This table holds calculated minimum direct gap and electron affinity for 8 films with (10-10) faces. The calculations used LDA and were run in VASP 6.6.1. For the structures, I used the result of a relaxation with r2SCAN done before these runs.

```
crystal          crystal structure              film  minimum direct gap (eV)  electron affinity (eV)
LiAgCl2(10-10)                R-3m             5.4 Å                     2.22                     4.0
Ga6SbAs5(10-10)               P31m            18.2 Å                     0.57                     4.4
GeSn(10-10)               wurtzite   3.7 Å, H-capped                     1.25                     3.7
ZnPbSeS(10-10)              P6_3mc            10.2 Å                     1.27                     4.3
CdS(10-10)                wurtzite             7.1 Å                     1.49                     4.7
CsCdBr3(10-10)            P6_3/mmc            13.2 Å                     2.85                     3.1
SiGe(10-10)               wurtzite  16.9 Å, H-capped                     0.54                     3.8
ZrHfC2(10-10)                 R-3m             3.8 Å                     0.43                     3.6
```

Knowing the minimum direct gap of a crystal in this set says little about its electron affinity. In this set, CdS(10-10) has the largest electron affinity and CsCdBr3(10-10) the smallest electron affinity, with values of 4.7 eV and 3.1 eV.